## Elastic constant C12, volume per atom and elastic constant C13 of crystals that contain germanium

The elastic constant C12, volume per atom and elastic constant C13 shown here for 12 crystals that contain germanium were not measured but calculated, with PET-MAD-S 1.6 as implemented in UPET.

```
crystal          C12 (GPa)  volume per atom (Å³)  C13 (GPa)
ZrGe2N4 (R3m)        159.6                11.269      128.9
MgCdGe2O6 (R3)       150.6                10.473       84.7
WSiGe (P4/nmm)       114.2                14.206       87.7
InAg4Ge (P-6m2)       92.9                18.565       49.2
Si5GeC4 (R3m)         86.6                12.645        1.3
MgSi2GeN4 (I-4)       62.1                11.174      130.3
PtGe4 (P4/nbm)        60.9                17.886       56.0
GePb5C4 (R3m)         42.3                21.238       42.4
Si9GeSn6 (R3m)        38.1                25.532       34.5
GeSn3 (P-4m2)         22.7                32.294       34.7
Ge3Sb4 (P6_3/m)       20.5                34.023       23.8
Ge7Te6Se (R3)         15.7                27.399       20.7
```

On the whole, the elastic constant C12 decreased as the volume per atom increased, so that crystals with a larger volume per atom mostly had a lower elastic constant C12. This did not hold for WSiGe and MgSi2GeN4. The volume per atom of WSiGe, 14.206 Å³, exceeded that of MgSi2GeN4, 11.174 Å³, but the elastic constant C12 of WSiGe was higher, at 114.2 GPa against 62.1 GPa. The volume per atom was almost equal for ZrGe2N4 (11.269 Å³) and MgSi2GeN4 (11.174 Å³), whereas the elastic constant C12 was 159.6 GPa for the former and 62.1 GPa for the latter. The volume per atom was largest for Ge3Sb4, at 34.023 Å³, and smallest for MgCdGe2O6, at 10.473 Å³.